# Sheets that contain selenium: electron affinity and ionisation energy

I ran rev-vdW-DF2 calculations in VASP on 7 sheets that contain selenium, and the table below collects their electron affinity and ionisation energy. The geometries come from an earlier relaxation with PBEsol.

| crystal | electron affinity (eV) | ionisation energy (eV) |
|---|---|---|
| WMoTe2Se2 | 3.793 | 5.120 |
| WMoSe4 | 3.882 | 5.434 |
| GeBi2Te2Se2 | 5.099 | 5.170 |
| ScInSb4Se8Br2 | 4.494 | 5.614 |
| GeSb2Te2Se2 | 4.817 | 5.046 |
| ScSb2Se4Br | 4.533 | 5.369 |
| InSb2Se4Br | 4.555 | 5.761 |

I find the highest ionisation energy for InSb2Se4Br (5.761 eV) and the lowest for GeSb2Te2Se2 (5.046 eV). In this table, the electron affinity and the ionisation energy show no clear relation. The 3 crystals that contain tellurium have a mean ionisation energy of 5.112 eV. The others average 5.545 eV.